Crystals with the half-Heusler structure compared by lattice parameter a, effective hole mass, electronic permittivity and static permittivity

Here are 11 crystals with the half-Heusler structure, with their lattice parameter a, effective hole mass, electronic permittivity and static permittivity as calculated with PBE using Quantum ESPRESSO 7.5.

| crystal | a (Å) | hole mass (mₑ) | electronic relative permittivity | static relative permittivity |
|---|---|---|---|---|
| TiPtSn | 6.2251 | 0.738 | 20.64 | 26 |
| LiZnP | 5.7457 | 0.221 | 10.00 | 16 |
| HfPtSi | 6.1112 | 0.406 | 15.61 | 19 |
| TiPtGe | 5.9844 | 0.641 | 19.78 | 25 |
| ZrPtGe | 6.1985 | 0.377 | 17.78 | 21 |
| NaBeAs | 5.8571 | 0.213 | 9.97 | 13 |
| HfPtSn | 6.3863 | 0.393 | 16.54 | 21 |
| TaFeSb | 5.9534 | 0.955 | 21.42 | 37 |
| TiPtSi | 5.8953 | 0.748 | 18.24 | 23 |
| ZrPtSn | 6.4129 | 0.452 | 17.42 | 22 |
| TiNiSi | 5.5764 | 1.107 | 21.51 | 28 |

In this table, lattice parameter a and effective hole mass show no clear relation to each other. Split the table in two. The 3 crystals that contain tin average 6.3414 Å in lattice parameter a, the remainder 5.9153 Å. Looking at lattice parameter a alone, ZrPtSn leads with 6.4129 Å, and TiNiSi trails with 5.5764 Å.